**Table of mean nearest-neighbour distance and density for crystals that contain molybdenum**

For 12 crystals that contain molybdenum, the mean nearest-neighbour distance and density were calculated with PBE+D3(BJ) in VASP and collected in the table below. The column of mean atomic mass was derived from the chemical formula alone and was not calculated.

| crystal | mean atomic mass (u) | mean nearest-neighbour distance (Å) | density (g/cm³) |
|---|---|---|---|
| ReW2MoSe8 (Pm) | 106.8 | 2.53 | 8.76 |
| TaMoTe2S2 (P-6m2) | 99.4 | 2.60 | 7.82 |
| WMo3Te2Se4S2 (Pm) | 92.2 | 2.50 | 7.49 |
| MoTeS (P-3m1) | 85.2 | 2.52 | 6.88 |
| Mo2TeSe2S (P3m1) | 84.9 | 2.52 | 7.01 |
| WMoSeS3 (Pm) | 75.8 | 2.42 | 7.00 |
| ReW2MoS8 (Pm) | 75.5 | 2.40 | 7.11 |
| MoSnSe2S2 (R3m) | 72.8 | 2.55 | 5.80 |
| ReWMo2S8 (Cm) | 68.2 | 2.39 | 6.58 |
| NbMoS4 (Pmma) | 52.8 | 2.42 | 4.90 |
| Ti2MoSnS8 (P3m1) | 47.2 | 2.46 | 4.15 |
| Ti3MoSeS7 (P3m1) | 45.2 | 2.43 | 4.10 |

Of all entries, ReW2MoSe8 had the highest density, at 8.76 g/cm³, and Ti3MoSeS7 the lowest, at 4.10 g/cm³. Where the mean atomic mass was higher, the density was mostly higher too.

MoTeS and ReW2MoS8 did not fit this. The mean atomic mass of MoTeS was higher (85.2 u against 75.5 u), but its density, 6.88 g/cm³, was lower than the 7.11 g/cm³ of ReW2MoS8. Although the atoms of MoTeS are heavier than those of ReW2MoS8, MoTeS has the lower density. This is because its volume per atom, 20.550 Å³, exceeds that of ReW2MoS8, 17.646 Å³, by enough to outweigh the greater mass. The 5 crystals that contain tungsten had a mean density of 7.39 g/cm³, the others one of 5.81 g/cm³. Calculations of this kind do not show whether a crystal can be made, and some of the crystals here exist only on paper.